A table of point defects in crystals that contain zirconium with their substitution energy and density of states near the Fermi level

This table holds calculated substitution energy and density of states near the Fermi level for 17 point defects in crystals that contain zirconium. The method was PBEsol, run in the unnamed code.

```
crystal      crystal structure                      defect  substitution energy (eV)  DOS within 0.4 eV of the Fermi level (states/eV per atom)
ZrV2               cubic Laves  Co-doped, cell of 24 atoms                    −1.539                                                       1.46
ScZr3Co8                   R3m  Ti-doped, cell of 48 atoms                     0.170                                                       1.26
ZrHf5                    P-6m2  Ta-doped, cell of 24 atoms                     0.645                                                       0.97
ZrPdAs                   P-62m  Ti-doped, cell of 27 atoms                     0.659                                                       0.61
Zr5Si3                P6_3/mcm  Nb-doped, cell of 32 atoms                     0.125                                                       0.52
ZrCoF6                   Fm-3m  Sc-doped, cell of 32 atoms                     0.474                                                       0.49
Zr3InN2               P6_3/mmc   B-doped, cell of 36 atoms                     2.241                                                       0.45
ZrHfTi2N4                I-4m2   V-doped, cell of 32 atoms                     1.687                                                       0.41
Zr2Ti2Si3Ge                 Pm  Ga-doped, cell of 32 atoms                     0.311                                                       0.41
Zr5Al2C3                  R-3m   P-doped, cell of 30 atoms                    −0.101                                                       0.38
ZrHfTi2Si4                 P-1  Ga-doped, cell of 32 atoms                     0.543                                                       0.37
ZrTiPd2Si4                  Pm  As-doped, cell of 32 atoms                    −0.028                                                       0.37
Zr5HfN6                    P-1  Ti-doped, cell of 24 atoms                     0.427                                                       0.33
Zr2Ta5C7                  C2/m   V-doped, cell of 28 atoms                     0.922                                                       0.32
ZrTi3Si8                  Amm2  Al-doped, cell of 36 atoms                     0.412                                                       0.28
ZrH2                    I4/mmm   O-doped, cell of 48 atoms                    −3.579                                                       0.26
Zr3HfC4                  Pm-3m   V-doped, cell of 32 atoms                     1.815                                                       0.19
```

These crystals show no clear relation between density of states near the Fermi level and substitution energy. Co-doped ZrV2 has the highest density of states near the Fermi level in the table, at 1.46 states/eV per atom. V-doped Zr3HfC4 has the lowest density of states near the Fermi level, at 0.19 states/eV per atom.